# Crystals that contain magnesium: calculated transverse speed of sound and shear modulus

Using PET-OMat-S within UPET, we calculated the transverse speed of sound and shear modulus of 12 crystals that contain magnesium. The results are collected in the table.

```
crystal               transverse speed of sound (km/s)  shear modulus (GPa)
MgCdCuO3 (Cmcm)                                    2.5                 35.0
MgPt2W (P4/mmm)                                    2.4                 88.7
MgZn2Cd3S6 (P3m1)                                  2.3                 21.2
MgSnSbP (I2_12_12_1)                               2.2                 20.3
MgCd3Co2O6 (P31m)                                  2.2                 26.6
Mg2Zn4Te3S3 (P3m1)                                 2.2                 19.8
Mg3ZnTe2SeS (Pm)                                   2.1                 15.9
Mg4Te2SeS (P3m1)                                   2.0                 13.6
MgCd4SeS4 (R3m)                                    2.0                 17.1
MgCd4Se5 (R3m)                                     1.8                 15.4
MgTiTlAg (F-43m)                                   1.7                 23.8
MgCdHg2Te3S (Amm2)                                 1.5                 13.5
```

The highest shear modulus in the table, 88.7 GPa, belongs to MgPt2W, and the lowest, 13.5 GPa, to MgCdHg2Te3S. The transverse speed of sound generally follows the shear modulus, being higher in crystals whose shear modulus is higher. This tendency is not without exceptions. Although MgTiTlAg has the higher shear modulus (23.8 GPa against 15.9 GPa for Mg3ZnTe2SeS), its transverse speed of sound of 1.7 km/s is lower than that of Mg3ZnTe2SeS, 2.1 km/s. A similar shear modulus does not imply a similar transverse speed of sound, as the case of Mg4Te2SeS (13.6 GPa, 2.0 km/s) and MgCdHg2Te3S (13.5 GPa, 1.5 km/s) shows. The mean shear modulus is 16.9 GPa for the 6 crystals that contain sulfur and 35.0 GPa for all others.